### Calculation record: substitution energy and distance to the site's neighbours of germanium-doped crystals

The table lists the calculated substitution energy and distance to the site's neighbours of 6 germanium-doped crystals. All values were obtained with PBEsol in the unnamed code.

```
crystal,crystal structure,defect,substitution energy (eV),mean distance to neighbours (Å)
LaAlO3,Imma,"Ge-doped, cell of 40 atoms",6.037,1.8840
Ba3SnO,Pm-3m,"Ge-doped, cell of 35 atoms",0.706,3.7728
InAgO2,R-3m,"Ge-doped, cell of 28 atoms",0.013,1.9502
Ga2Mo2C,P6_3/mmc,"Ge-doped, cell of 40 atoms",-0.037,2.8564
CaSi2,R-3m,"Ge-doped, −1.2% biaxial strain in the (0001) plane, cell of 48 atoms",-0.096,2.4352
Cu3PSe4,I-42m,"Ge-doped, cell of 32 atoms",-0.810,2.3979
```

No consistent trend connects the distance to the site's neighbours with the substitution energy here. Of all entries, Ge-doped LaAlO3 has the highest substitution energy (6.037 eV) and Ge-doped Cu3PSe4 the lowest substitution energy (−0.810 eV).

Each defect is neutral, and its energy assumes that atoms are exchanged with the pure elements.